Calculations with TPSS in VASP 6.6.1 gave the band gaps of 12 crystals that contain lead, which are collected in this table. Before these calculations, all structures had been relaxed with PBEsol. Unlike the other columns, the mean atomic mass followed directly from the chemical formula.

```
crystal,structure,band gap (eV),mean atomic mass (u)
Si5SnPbC5,P3m1,0.000,43.87
CaTi2PbO6,P4/mmm,1.549,43.90
Sr2TiPbO6,P4/mmm,0.519,52.63
GePb2Te3,P3m1,0.497,144.97
ScPb2BiO6,Fm-3m,2.171,76.43
WGe2PbO8,Cmm2,0.000,55.36
Si2Ge3Pb,Imm2,0.000,80.21
Sn3PbO8,Cmmm,0.318,57.61
BaZr2PbO6,Pmm2,3.440,62.30
ScTaPb2O6,Fm-3m,2.596,73.63
MgPbSeS,P3m1,1.194,85.63
ZrNbPb2O6,P4mm,0.000,69.45
```

The band gap and the mean atomic mass appeared unrelated across the table. A mean band gap of 0.166 eV was found for the 3 crystals that contain germanium, compared with 1.310 eV for the remaining ones.